The following table presents calculated values of the band gap and effective hole mass for 6 crystals that contain scandium. The calculations were performed in the unnamed plane-wave code with r2SCAN.

```json
[
  {"crystal": "ScIn5N6", "structure": "P31m", "band gap (eV)": 0.99, "hole mass (mₑ)": 0.4},
  {"crystal": "Sc3Al2N5", "structure": "I4/mmm", "band gap (eV)": 0.70, "hole mass (mₑ)": 0.3},
  {"crystal": "Sc2HgS4", "structure": "P-42m", "band gap (eV)": 1.80, "hole mass (mₑ)": 1.5},
  {"crystal": "ScGa2BN4", "structure": "P3m1", "band gap (eV)": 2.48, "hole mass (mₑ)": 0.8},
  {"crystal": "ScAl6InN8", "structure": "Cm", "band gap (eV)": 3.02, "hole mass (mₑ)": 2.2},
  {"crystal": "YSc2Al2N5", "structure": "R3m", "band gap (eV)": 0.71, "hole mass (mₑ)": 0.4}
]
```

A tendency can be observed for the band gap to be larger in crystals whose effective hole mass is larger, though not without exceptions. Compared with ScGa2BN4, Sc2HgS4 has the larger effective hole mass (1.5 mₑ against 0.8 mₑ) and nevertheless the smaller band gap (1.80 eV against 2.48 eV), contrary to the tendency. The band gap ranges from 0.70 eV for Sc3Al2N5 to 3.02 eV for ScAl6InN8.